Here we look at 10 mercury-doped crystals. For each one, the table gives the maximum gap near the Fermi level and change in volume per atom, calculated with PBEsol using the unnamed plane-wave code.

| crystal | crystal structure | defect | max. gap near the Fermi level (eV) | change in volume (%) |
|---|---|---|---|---|
| ZnMoO4 | P2/c | Hg-doped, cell of 24 atoms | 1.86 | 4.906 |
| Na2H6SeSO10 | P1 | Hg-doped, cell of 40 atoms | 2.25 | 4.831 |
| LaAlO3 | R-3c | Hg-doped, cell of 70 atoms | 3.34 | 2.927 |
| AlGaO3 | R-3 | Hg-doped, cell of 40 atoms | 2.85 | 2.761 |
| ZnAg2SiS4 | Pc | Hg-doped, cell of 32 atoms | 1.42 | 1.773 |
| ZnS | P6_3mc | Hg-doped, cell of 32 atoms | 1.81 | 1.771 |
| Ga3AlAs4 | P-4m2 | Hg-doped, +1% biaxial strain in the (001) plane, cell of 32 atoms | 0.38 | 1.163 |
| Al5In3P8 | Cm | Hg-doped, cell of 32 atoms | 1.13 | 1.018 |
| CdS | wurtzite | Hg-doped, cell of 36 atoms | 0.99 | 0.155 |
| MgZn2CdS4 | P3m1 | Hg-doped, cell of 32 atoms | 1.42 | 0.145 |

Crystals with a larger maximum gap near the Fermi level mostly have a larger change in volume per atom as well. Here is one case that does not fit: the maximum gap near the Fermi level is 1.42 eV for Hg-doped MgZn2CdS4 and 0.38 eV for Hg-doped Ga3AlAs4, while the change in volume per atom is 0.145 % for Hg-doped MgZn2CdS4 and 1.163 % for Hg-doped Ga3AlAs4, so Hg-doped MgZn2CdS4 has the smaller change in volume per atom of the two. Likewise, Hg-doped LaAlO3 has a larger maximum gap near the Fermi level than Hg-doped ZnMoO4 (3.34 eV and 1.86 eV), and still its change in volume per atom (2.927 %) is smaller than that of Hg-doped ZnMoO4 (4.906 %). Averaged over the 4 crystals that contain oxygen, the change in volume per atom is 3.856 %. Over all the others, it is 1.004 %.